**Computed net spin moment per atom and band gap on the k-point mesh in crystals that contain oxygen**

For 6 crystals that contain oxygen, the net spin moment per atom and band gap on the k-point mesh were calculated with r2SCAN, using VASP 6.6.1. The values are collected below. Before these calculations, the structures had been relaxed with PBE+U. Zero stands for any gap under 0.1 eV.

| crystal | structure | net moment per atom (μB) | gap on the k-point mesh (eV) |
|---|---|---|---|
| RbVWO6 | Ima2 | 0.00 | 2.15 |
| Ba3Co2O6 | I4/mmm | 0.00 | 0.77 |
| Ga7NiBi4O18 | P2 | 0.03 | 0.85 |
| CoB2O4F | P3_2 | 0.25 | 0.55 |
| MnI2O7 | Cmcm | 0.30 | 0.48 |
| MgFe4Ag3O8 | C2/m | 0.56 | 0.00 |

As a tendency, the crystals with the larger band gaps on the k-point mesh are those with the smaller net spin moments per atom, with some exceptions. Ga7NiBi4O18 and Ba3Co2O6 go the other way. Although the band gap on the k-point mesh of Ga7NiBi4O18 is larger (0.85 eV versus 0.77 eV), its net spin moment per atom of 0.03 μB is larger than the 0.00 μB found for Ba3Co2O6.